**Computed minimum direct gaps of selected crystals of space group P4/mmm that contain iodine**

Using GPAW at the HSE06@PBE level, we calculated the minimum direct gaps of 13 crystals of space group P4/mmm that contain iodine. The values are listed below. The geometries come from an earlier relaxation with PBEsol. Note the mean atomic mass column: it comes straight from the formula rather than from the calculations.

<table>
<tr><th>crystal</th><th>mean atomic mass (u)</th><th>minimum direct gap (eV)</th></tr>
<tr><td>Rb2IBr</td><td>94.4</td><td>4.99</td></tr>
<tr><td>CsKSn2I6</td><td>117.1</td><td>0.60</td></tr>
<tr><td>YBi2IO4</td><td>87.2</td><td>2.86</td></tr>
<tr><td>NaInICl</td><td>75.0</td><td>1.25</td></tr>
<tr><td>Rb3I2Br</td><td>98.4</td><td>4.61</td></tr>
<tr><td>Cs3LiIBrCl2</td><td>85.4</td><td>4.44</td></tr>
<tr><td>Na4SrSe2I2</td><td>65.7</td><td>3.09</td></tr>
<tr><td>Na3I2Br</td><td>67.1</td><td>3.43</td></tr>
<tr><td>BaNa4S2I2</td><td>60.8</td><td>2.99</td></tr>
<tr><td>RbTlPb2I6</td><td>146.6</td><td>1.84</td></tr>
<tr><td>K3I2Br</td><td>75.2</td><td>4.52</td></tr>
<tr><td>CsNaPb2I6</td><td>133.2</td><td>1.74</td></tr>
<tr><td>Cs3I2Br</td><td>122.1</td><td>4.95</td></tr>
</table>

The minimum direct gap and the mean atomic mass do not appear to be related in any clear way for these crystals. The series Na3I2Br 3.43 eV, K3I2Br 4.52 eV, Rb3I2Br 4.61 eV, Cs3I2Br 4.95 eV differs in one element only, taken successively down its group. Along it, the minimum direct gap rises each time. Averaged over the 6 crystals that contain bromine, the minimum direct gap is 4.49 eV. The remaining crystals average 2.05 eV. At the top of the range for minimum direct gap is Rb2IBr, with 4.99 eV. At the bottom is CsKSn2I6, with 0.60 eV. Bear in mind that these calculations say nothing about whether every crystal here can be synthesised. Some are known only as computed structures.